**Net spin moments per atom of crystals that contain vanadium**

This table gives net spin moments per atom for 13 crystals that contain vanadium. Calculations done in VASP 6.6.1 at the optB88-vdW level. Structures were relaxed beforehand with a different method, r2SCAN. Mean atomic mass is not a calculated result. It follows from the formula.

| crystal | structure | mean atomic mass (u) | net moment per atom (μB) |
|---|---|---|---|
| VAu3 | P4/mmm | 160.46 | 0.000 |
| VAg3 | P4/mmm | 93.64 | 0.000 |
| TaNbV2Se8 | P-1 | 83.96 | 0.320 |
| NbV3Se8 | C2/m | 73.12 | 0.333 |
| Hf2VWO8 | Cmmm | 59.98 | 0.251 |
| Hf3VO8 | P-4m2 | 59.53 | 0.083 |
| V6AlSn | Pm-3 | 56.42 | 0.224 |
| Zr2VWO8 | Cmmm | 45.44 | 0.251 |
| V3Al | Pm-3n | 44.95 | 0.205 |
| Ti2VWO8 | Cmmm | 38.21 | 0.245 |
| VO2 | Pnma | 27.65 | 0.334 |
| TiVO4 | P2_12_12_1 | 27.13 | 0.167 |
| Mg2VO3 | Immm | 24.59 | 0.000 |

Sorting by net spin moment per atom says little about mean atomic mass here.